# Computed density of states near the Fermi level and formation energy across crystals that contain nickel

For 14 crystals that contain nickel, density of states near the Fermi level and formation energy were calculated with SIESTA 5.4.2 at the revPBE level, and the results are collected below.

```
crystal,structure,DOS within 0.2 eV of the Fermi level (states/eV per atom),formation energy (eV/atom)
Ni2Cu2Ir,R-3m,1.1,0.0409
NiMo,P4/mmm,1.1,0.0118
NiAs,zinc blende,0.9,0.2084
LiY2MgNi,Cmmm,0.7,-0.1841
NiAs,rock salt,0.7,0.1163
Co2NiS4,C2/m,0.7,-0.2734
NiAs,NiAs type,0.7,-0.1784
Co3NiSi3Ge,Pm,0.5,-0.3734
NiSb2,Pnnm,0.5,-0.0639
CoNiSiGe,Pmn2_1,0.4,-0.3204
NiAs2,Pnnm,0.4,-0.1598
Ni4Si3Ge,R3,0.4,-0.2965
Ni3PdSi4,Pm,0.3,-0.4307
Al2NiCu,P4/mmm,0.2,-0.4582
```

For formation energy, the range runs from -0.4582 eV/atom for Al2NiCu up to 0.2084 eV/atom for NiAs (zinc blende). Crystals with a higher density of states near the Fermi level mostly have a higher formation energy as well, though not in every case. For LiY2MgNi and NiSb2, things go the other way: LiY2MgNi leads in density of states near the Fermi level with 0.7 states/eV per atom against 0.5 states/eV per atom, but its formation energy is lower, at -0.1841 eV/atom compared with -0.0639 eV/atom. Taking the 4 crystals that contain silicon separately, their mean formation energy is -0.3553 eV/atom, and that of the others -0.0940 eV/atom. Whether each of these crystals can actually be made is not shown by such calculations. Some of them exist only on paper.